# Table of band gaps: crystals of space group R3

This table covers 7 crystals of space group R3. Their band gaps come from LDA calculations run in FLEUR. Structures come from a prior relaxation with r2SCAN. Unlike the other columns, the mean atomic mass follows directly from the formula.

| crystal | mean atomic mass (u) | band gap (eV) |
|---|---|---|
| ZnCdSn2O6 | 51 | 1.2 |
| Nb2V3WC3 | 62 | 0.0 |
| MgCdSiGeO6 | 33 | 3.1 |
| ScGa3O6 | 35 | 3.3 |
| ScInBi2O6 | 67 | 2.9 |
| TaWMoP3 | 92 | 0.0 |
| ZnCdGe2O6 | 42 | 1.9 |

Where the band gap is larger, the mean atomic mass is usually lower. The tendency fails for ScInBi2O6 and ZnCdSn2O6. Although ScInBi2O6 has the larger band gap, 2.9 eV against 1.2 eV, its mean atomic mass of 67 u is higher than the 51 u of ZnCdSn2O6.